Using LDA (VWN) as implemented in FLEUR MaX-R8.1, the Fermi velocities were calculated for 12 crystals of space group P6/mmm. The results are shown below. The atomic positions and cell shapes come from an earlier relaxation with PBEsol. No calculation is needed for the mean atomic mass, which is determined by the formula alone.

```
crystal  mean Fermi velocity (×10⁵ m/s)  mean atomic mass (u)
Ti                                 2.32                 47.87
CrB2                               2.78                 24.54
Mo                                 4.24                 95.95
Ta                                 4.59                180.95
Nb                                 4.64                 92.91
YB2                                6.04                 36.84
LuB2                               6.82                 65.53
MgB2                               8.39                 15.31
TaB2                               8.98                 67.52
LiCu2                              9.90                 44.68
NaCu2                             10.08                 50.03
MgCu2                             10.35                 50.47
```

Of the crystals in the table, MgCu2 has the highest Fermi velocity, 10.35 ×10⁵ m/s, and Ti the lowest, 2.32 ×10⁵ m/s. Knowing the Fermi velocity of a crystal here tells us little about its mean atomic mass. If we separate the 3 crystals that contain copper from the rest, the mean Fermi velocity is 10.11 ×10⁵ m/s for the first group and 5.42 ×10⁵ m/s for the second.